For 12 crystals that contain tantalum, I calculated the density and mean nearest-neighbour distance with PBE as implemented in CP2K. The results are collected in the following table. Note on the mean atomic mass: it follows from the formula and does not depend on the calculations.

```
crystal               density (g/cm³)  mean atomic mass (u)  mean nearest-neighbour distance (Å)
TiTaC2 (R3m)                      7.7                    63                                2.056
TaPbSbO6 (F-43m)                  7.9                    67                                2.076
ZrTaWN3 (P3m1)                   12.7                    83                                2.186
TaNb3S8 (P2/m)                    5.0                    60                                2.435
TaNbC (P3m1)                     11.2                    95                                2.194
TiTa5C6 (Pmmm)                   12.9                    85                                2.213
Ta2Cd2O7 (Fd-3m)                  8.1                    64                                2.053
ScTaO4 (C2/c)                     7.2                    48                                1.939
Ta2Ni (antifluorite)             13.3                   140                                2.575
Ta4WMoC6 (P3m1)                  13.8                    90                                2.206
Cs2LaTa2O8 (P4/mmm)               6.3                    69                                2.301
NaLiTa2Ge2O10 (C2)                5.6                    44                                1.868
```

Of the crystals in the table, Ta4WMoC6 has the highest density (13.8 g/cm³) and TaNb3S8 the lowest (5.0 g/cm³). As a rule, though with some exceptions, I find a higher density for crystals whose mean atomic mass is higher.

For TaNbC and TiTa5C6, the trend is reversed: TaNbC has the higher mean atomic mass of the two (95 u and 85 u), but the density of TaNbC (11.2 g/cm³) is lower than that of TiTa5C6 (12.9 g/cm³). The lower density of TaNbC compared with TiTa5C6 comes from its volume per atom, 14.1 Å³ against 11.0 Å³. This outweighs the heavier atoms of TaNbC. The mean density is 7.0 g/cm³ among the 5 crystals that contain oxygen and 10.9 g/cm³ among the others.